# Computed values: maximum zone-centre phonon frequency without LO shift, formation energy and lattice parameter a of crystals with the antifluorite structure

This table holds calculated maximum zone-centre phonon frequency without LO shift, formation energy and lattice parameter a for 7 crystals with the antifluorite structure. The method was SevenNet-0, run in SevenNet 0.13.0.

| crystal | max. phonon at Γ, no LO shift (cm⁻¹) | formation energy (eV/atom) | a (Å) |
|---|---|---|---|
| Mg2Sb | 198.47 | -0.250 | 6.88 |
| Pd2Si | 269.60 | -0.659 | 5.74 |
| In2Cd | 102.48 | 0.003 | 6.99 |
| Ta2Co | 144.23 | 0.097 | 5.91 |
| V2Co | 195.69 | 0.161 | 5.54 |
| In2Pt | 109.66 | -0.497 | 6.49 |
| Ga2Pt | 135.43 | -0.593 | 6.00 |

Sorting by maximum zone-centre phonon frequency without LO shift does not sort by formation energy. In this set they seem unrelated.